Ionisation energy, mean nearest-neighbour distance, surface energy and minimum direct gap of films that contain gallium

For 18 films that contain gallium, the table gives ionisation energy, mean nearest-neighbour distance, surface energy and minimum direct gap as calculated with r2SCAN in the unnamed code.

| crystal | crystal structure | film | ionisation energy (eV) | mean nearest-neighbour distance (Å) | surface energy (J/m²) | minimum direct gap (eV) |
|---|---|---|---|---|---|---|
| ZnGaAgSe3(010) | Cm | 4.0 Å | 5.760 | 2.38 | 0.3 | 2.29 |
| AlGa2As3(100) | Imm2 | 4.0 Å | 5.627 | 2.39 | 0.6 | 2.21 |
| GaAlP2(11-20) | P3m1 | 7.6 Å | 5.931 | 2.32 | 0.9 | 2.21 |
| GaP(10-10) | wurtzite | 6.6 Å | 5.538 | 2.29 | 0.8 | 1.95 |
| AlGa4As5(11-20) | R3m | 8.0 Å | 5.306 | 2.43 | 0.7 | 1.77 |
| AlGa4P5(100) | Imm2 | 7.8 Å | 5.696 | 2.33 | 0.9 | 1.59 |
| GaInSb2(11-20) | R3m | 4.5 Å | 5.053 | 2.66 | 0.4 | 1.57 |
| AlGaSbP(11-20) | R3m | 8.3 Å | 5.259 | 2.42 | 0.6 | 1.48 |
| GaCdSbSe(11-20) | R3m | 10.8 Å | 5.255 | 2.54 | 0.4 | 1.41 |
| ScGaCu2O4(11-20) | P-3m1 | 6.2 Å | 4.494 | 1.86 | 1.0 | 1.37 |
| Ga2In3As5(100) | Imm2 | 8.4 Å | 5.193 | 2.51 | 0.6 | 1.34 |
| GaAs(10-10) | wurtzite | 13.8 Å | 5.098 | 2.42 | 0.6 | 1.26 |
| AlGaIn3Sb5(11-20) | R3m | 9.0 Å | 4.856 | 2.74 | 0.5 | 1.20 |
| Ga2SbAs(11-20) | P3m1 | 10.6 Å | 5.007 | 2.49 | 0.5 | 1.10 |
| GaAgBrN(11-20) | R3m | 5.0 Å | 5.608 | 2.08 | 0.6 | 0.98 |
| YGaIn2N4(010) | Cm | 5.4 Å | 4.554 | 2.01 | 1.4 | 0.81 |
| Ga2AsP(11-20) | R3m | 5.9 Å | 5.440 | 2.36 | 0.8 | 0.81 |
| Y2GaInN4(11-20) | R-3m | 5.0 Å | 3.459 | 2.12 | 2.0 | 0.26 |

In most cases, the crystals with the higher ionisation energy also have the larger minimum direct gap. One exception is GaAgBrN(11-20). Its ionisation energy is higher than that of GaInSb2(11-20), 5.608 eV against 5.053 eV, but its minimum direct gap is smaller, 0.98 eV against 1.57 eV. At 5.931 eV, the ionisation energy of GaAlP2(11-20) is the highest in the table. At 3.459 eV, that of Y2GaInN4(11-20) is the lowest. The mean ionisation energy is 4.623 eV among the 5 crystals that contain indium and 5.386 eV among the rest. Similar ionisation energy does not mean similar minimum direct gap: AlGa2As3(100) and GaAgBrN(11-20) have 5.627 eV and 5.608 eV, but 2.21 eV and 0.98 eV.